For 18 crystals that contain indium, the band gaps were calculated with HSE06 using the unnamed plane-wave code. The results are given below. The crystal structures had been relaxed beforehand with r2SCAN. Unlike the other columns, the mean atomic mass follows directly from the formula.

| crystal | band gap (eV) | mean atomic mass (u) |
|---|---|---|
| In2AsP (P-4m2) | 0.9 | 83.9 |
| Al3GaInAs5 (R3m) | 1.3 | 64.0 |
| La2InSi (Amm2) | 0.0 | 105.2 |
| Ga3InSbAs3 (Cm) | 0.7 | 83.8 |
| Ga2In3As3P2 (R3m) | 0.7 | 77.1 |
| InAs (zinc blende) | 0.4 | 94.9 |
| Ga3InTe2S4 (Cm) | 2.8 | 70.7 |
| Al2Ga2InAs5 (Imm2) | 1.5 | 68.3 |
| In2Sn3O6 (I4/mmm) | 0.9 | 62.0 |
| Al2GaInO6 (Cm) | 4.3 | 33.5 |
| In2CdSnO6 (P-6m2) | 0.0 | 55.7 |
| InPt3 (Cu3Au type) | 0.0 | 175.0 |
| ScInCu (P6_3/mmc) | 0.0 | 74.4 |
| In2O3 (R3m) | 2.0 | 55.5 |
| Al3GaInN5 (R3m) | 2.3 | 33.6 |
| Al3GaInP5 (R3m) | 1.8 | 42.0 |
| Ga2In3As5 (Imm2) | 0.6 | 85.9 |
| ScInO3 (R-3c) | 3.5 | 41.6 |

Moving down the group in the series Al3GaInN5 2.3 eV, Al3GaInP5 1.8 eV, Al3GaInAs5 1.3 eV, the band gap drops at each step. Crystals with a larger band gap tend to have a lower mean atomic mass.

The tendency does not hold for In2AsP and In2CdSnO6. The band gap of In2AsP is larger, 0.9 eV against 0.0 eV, but its mean atomic mass, 83.9 u, is higher than that of In2CdSnO6, 55.7 u. The tendency also fails for Ga2In3As5 relative to ScInCu. With a larger band gap of 0.6 eV compared with 0.0 eV, Ga2In3As5 nevertheless shows a higher mean atomic mass, 85.9 u against 74.4 u. The 5 crystals that contain aluminium have a mean band gap of 2.2 eV, the others one of 1.0 eV. These calculations do not establish whether all of the crystals can be made. Some of them exist only on paper.